Using LDA in CP2K 2026.2, we calculated the density and mean nearest-neighbour distance of 13 crystals of space group R3m, and the results are collected in the table below. The figure for mean atomic mass is no product of the calculations: the formula fixes it.

```
crystal       density (g/cm³)  mean atomic mass (u)  mean nearest-neighbour distance (Å)
MgAlGaO4                  4.3                  26.4                                 1.92
Ge3Sn3C2                  6.1                  74.8                                 1.98
SiSnAsP                   4.9                  63.2                                 2.37
SiGe3                     4.8                  61.5                                 2.38
AsP                       4.9                  52.9                                 2.42
Si5Ge2Sn3                 4.5                  64.2                                 2.43
ZnAlSbSe                  4.8                  73.3                                 2.49
ZnHgTeSe                  7.1                 118.1                                 2.52
GaInTeSe2                 6.5                  94.0                                 2.70
CdSnSeS                   6.3                  85.5                                 2.78
ScGaGeTe4                 6.2                  99.7                                 2.78
TiPbTe3                   7.4                 127.6                                 2.82
In2Sb2Te3Se3              6.6                 109.3                                 2.87
```

The mean atomic mass and the mean nearest-neighbour distance move together for most of these crystals, a higher mean atomic mass generally coming with a larger mean nearest-neighbour distance. One pair that breaks the pattern is Ge3Sn3C2 and AsP. Although Ge3Sn3C2 has a higher mean atomic mass (74.8 u, compared with 52.9 u for AsP), its mean nearest-neighbour distance is smaller (1.98 Å, compared with 2.42 Å).

A further exception comes from ZnHgTeSe and CdSnSeS. The mean atomic mass of ZnHgTeSe is higher, 118.1 u compared with 85.5 u, but its mean nearest-neighbour distance of 2.52 Å is smaller than the 2.78 Å found for CdSnSeS. No crystal in the table has a mean nearest-neighbour distance above that of In2Sb2Te3Se3, which comes to 2.87 Å, and none falls below that of MgAlGaO4, at 1.92 Å.